Calculated maximum gap near the Fermi level and maximum atomic spin moment of point defects in crystals that contain carbon

For 9 point defects in crystals that contain carbon I calculated the maximum gap near the Fermi level and maximum atomic spin moment with PBE, running the calculations in GPAW. The table lists the results.

| crystal | crystal structure | defect | max. gap near the Fermi level (eV) | max. spin moment of an atom (μB) |
|---|---|---|---|---|
| K2PdC2 | P-3m1 | H interstitial, cell of 31 atoms | 0.2 | 0.26 |
| SiSnC2 | P6_3mc | 25% Bi | 0.3 | 0.24 |
| SiC7 | P-42m | H interstitial, +0.8% biaxial strain in the (001) plane, cell of 33 atoms | 1.0 | 0.21 |
| LiC | Immm | Ga-doped, cell of 32 atoms | 1.0 | 0.18 |
| HfSn3C4 | P-43m | Sn vacancy, cell of 31 atoms | 0.7 | 0.13 |
| ScAlCS | Pmm2 | Sc vacancy, cell of 31 atoms | 0.2 | 0.13 |
| TiSi5C6 | P3m1 | Sc-doped, cell of 48 atoms | 1.1 | 0.11 |
| TiSiC2 | R3m | Nb-doped, cell of 28 atoms | 1.2 | 0.08 |
| Ca2SiCO6 | R32 | 12.5% Na | 3.8 | 0.07 |

I split the table into the 5 crystals that contain silicon and the others. The mean maximum gap near the Fermi level is 1.5 eV for the first group and 0.5 eV for the second. I see a tendency for crystals with a larger maximum atomic spin moment to have a smaller maximum gap near the Fermi level, with some exceptions. Compare the H interstitial in SiC7 with the Sc vacancy in ScAlCS. With 0.21 μB against 0.13 μB, the H interstitial in SiC7 has a larger maximum atomic spin moment, yet its maximum gap near the Fermi level of 1.0 eV is larger than the 0.2 eV of the Sc vacancy in ScAlCS.